This table collects calculated work function and mean nearest-neighbour distance for 14 films with (11-20) faces that contain tellurium, obtained with PBEsol in the unnamed plane-wave code.

```
crystal               crystal structure                     film  work function (eV)  mean nearest-neighbour distance (Å)
PbTe(11-20)                   NiAs type                   11.2 Å                4.33                                 3.14
Tl5Bi3Sb2Te10(11-20)                  –  11 Å, Sb at the surface                4.39                                 3.07
Ge2Pb3Te5(11-20)                      –  11 Å, Ge at the surface                4.60                                 3.02
ScTe(11-20)                   NiAs type                   18.2 Å                3.43                                 2.87
GaInTe2(11-20)                     R-3m                    6.3 Å                4.36                                 2.80
SnTeSe(11-20)                      P3m1                    6.2 Å                4.97                                 2.69
Mn3Cd2Te5(11-20)                    R3m                    6.8 Å                4.76                                 2.68
CrTe(11-20)                   NiAs type                    4.0 Å                4.17                                 2.66
PdTe2(11-20)                  CdI2 type                    8.1 Å                4.70                                 2.64
Cr2Te3(11-20)                       R-3                   13.5 Å                4.96                                 2.64
Ti5Te2Se3(11-20)                      –   8 Å, Te at the surface                4.09                                 2.52
PtTeSe(11-20)                      P3m1                    5.9 Å                5.12                                 2.51
NiTe(11-20)                   NiAs type                    4.0 Å                4.30                                 2.48
Al2TeC(11-20)                       R3m                   16.3 Å                4.48                                 2.10
```

Sorting by the work function gives no clear order in the mean nearest-neighbour distance. The work function is almost equal for PbTe(11-20) and NiTe(11-20), at 4.33 eV and 4.30 eV. Their mean nearest-neighbour distances differ clearly, at 3.14 Å and 2.48 Å.